## A table of volume per atom, Fermi velocity and density of states near the Fermi level for crystals that contain tin

The table lists the volume per atom, Fermi velocity and density of states near the Fermi level of 9 crystals that contain tin. All values were calculated with r2SCAN in the unnamed plane-wave code.

| crystal | structure | volume per atom (Å³) | mean Fermi velocity (×10⁵ m/s) | DOS within 0.2 eV of the Fermi level (states/eV per atom) |
|---|---|---|---|---|
| Cu2Sn | I4/mmm | 15.5 | 11.466 | 0.256 |
| MgAgSn | half-Heusler | 22.7 | 10.214 | 0.346 |
| GaAgSn | R3m | 21.2 | 10.729 | 0.365 |
| SiSn | I-4m2 | 21.5 | 12.886 | 0.376 |
| InSn | P4/mmm | 26.9 | 11.482 | 0.471 |
| Ni2AuSn | P4/mmm | 14.5 | 4.061 | 0.560 |
| Ni3Sn | I4/mmm | 12.6 | 4.133 | 0.613 |
| VGeSnC | Pmm2 | 18.6 | 3.706 | 0.668 |
| YPdSn | half-Heusler | 24.1 | 3.162 | 1.024 |

The range of volume per atom runs from 12.6 Å³ for Ni3Sn up to 26.9 Å³ for InSn. In this set, the volume per atom and the Fermi velocity seem to vary independently of each other.